### Table of crystals with the rock-salt structure with formation energy, lattice parameter a and density

This table holds formation energy, lattice parameter a and density of 16 crystals with the rock-salt structure. None of it is measured. I calculated everything with PET-OMat-S in UPET. The mean atomic mass column comes straight from the formula.

| crystal | formation energy (eV/atom) | a (Å) | mean atomic mass (u) | density (g/cm³) |
|---|---|---|---|---|
| SrS | −2.1563 | 6.06 | 59.8 | 3.6 |
| LaTe | −1.5988 | 6.48 | 133.3 | 6.5 |
| ErAs | −1.5071 | 5.77 | 121.1 | 8.4 |
| NaI | −1.3770 | 6.54 | 74.9 | 3.6 |
| SmBi | −0.9098 | 6.44 | 179.7 | 8.9 |
| ZrSi | −0.6984 | 5.40 | 59.7 | 5.0 |
| LiH | −0.4363 | 4.00 | 4.0 | 0.8 |
| MnAs | −0.1050 | 5.16 | 64.9 | 6.3 |
| NiSb | 0.0122 | 5.26 | 90.2 | 8.2 |
| InSb | 0.0358 | 6.15 | 118.3 | 6.8 |
| BiSb | 0.0643 | 6.40 | 165.4 | 8.4 |
| AlSb | 0.0756 | 5.75 | 74.4 | 5.2 |
| BeTe | 0.1323 | 5.36 | 68.3 | 5.9 |
| SnPb | 0.1429 | 6.33 | 163.0 | 8.5 |
| FeAs | 0.2404 | 4.95 | 65.4 | 7.2 |
| BP | 0.6109 | 4.27 | 20.9 | 3.6 |

A higher mean atomic mass tends to go with a larger lattice parameter a, though not in every case. One exception: NiSb has a higher mean atomic mass than SrS, 90.2 u against 59.8 u, but its lattice parameter a is smaller, 5.26 Å against 6.06 Å. NaI has the largest lattice parameter a in the table, 6.54 Å. LiH has the smallest, 4.00 Å.